Here we list 16 point defects in crystals that contain carbon together with their density of states near the Fermi level, outward shift of the neighbours and maximum shift of a host atom. The values are results of GFN1-xTB calculations that we run in tblite.

```
crystal     crystal structure                                                                                defect  DOS within 0.4 eV of the Fermi level (states/eV per atom)  mean outward shift of neighbours (Å)  max. shift of a host atom (Å)
Si4GeSnC4                 R3m                                            Si vacancy (site 3 of 4), cell of 29 atoms                                                      0.071                                  0.00                           2.95
Si6SnC                    R3m                                                           C vacancy, cell of 31 atoms                                                      0.260                                  0.38                           1.49
Si3GeSnC3                P3m1                                             C vacancy (site 1 of 3), cell of 31 atoms                                                      0.136                                 -0.25                           1.24
Ge3C                      R3m                                                    Ge-on-C antisite, cell of 28 atoms                                                      0.229                                  0.31                           0.64
Si3Ge2SnC2               P3m1                                            Ge vacancy (site 1 of 2), cell of 31 atoms                                                      0.207                                 -0.56                           0.64
Ge5C                     C2/m                                            Ge vacancy (site 4 of 5), cell of 23 atoms                                                      0.287                                 -0.20                           0.63
TaSi5C6                  P3m1                                            Si vacancy (site 2 of 5), cell of 47 atoms                                                      0.269                                  0.37                           0.59
Si6Ge5C                  P3m1                                            Ge vacancy (site 1 of 5), cell of 35 atoms                                                      0.264                                 -0.51                           0.56
Si3C                     P3m1  Si vacancy (site 5 of 6), −0.5% biaxial strain in the (0001) plane, cell of 31 atoms                                                      0.217                                 -0.41                           0.47
Si4Ge2SnC3               P3m1                                     Sn-on-Si antisite (site 3 of 4), cell of 30 atoms                                                      0.152                                  0.45                           0.46
Si2GeC                    R3m          Ge-on-C antisite, +0.5% biaxial strain in the (0001) plane, cell of 28 atoms                                                      0.203                                  0.35                           0.36
Si4Ge3C                 P-43m                                                    Si-on-C antisite, cell of 32 atoms                                                      0.097                                  0.36                           0.36
TaSi4C5                  P3m1                                      C-on-Si antisite (site 3 of 4), cell of 40 atoms                                                      0.252                                 -0.27                           0.29
NbSi3C4                  P3m1                                                   Si-on-Nb antisite, cell of 32 atoms                                                      0.317                                 -0.23                           0.25
GeC                      Imm2                                            Ge vacancy (site 2 of 3), cell of 29 atoms                                                      0.151                                  0.24                           0.25
SiGe4C                   P3m1                                     Si-on-Ge antisite (site 3 of 4), cell of 24 atoms                                                      0.154                                 -0.03                           0.04
```

The outward shift of the neighbours ranges from -0.56 Å for the Ge vacancy in Si3Ge2SnC2 to 0.45 Å for the Sn-on-Si antisite in Si4Ge2SnC3. The density of states near the Fermi level does not follow the outward shift of the neighbours in any clear way here.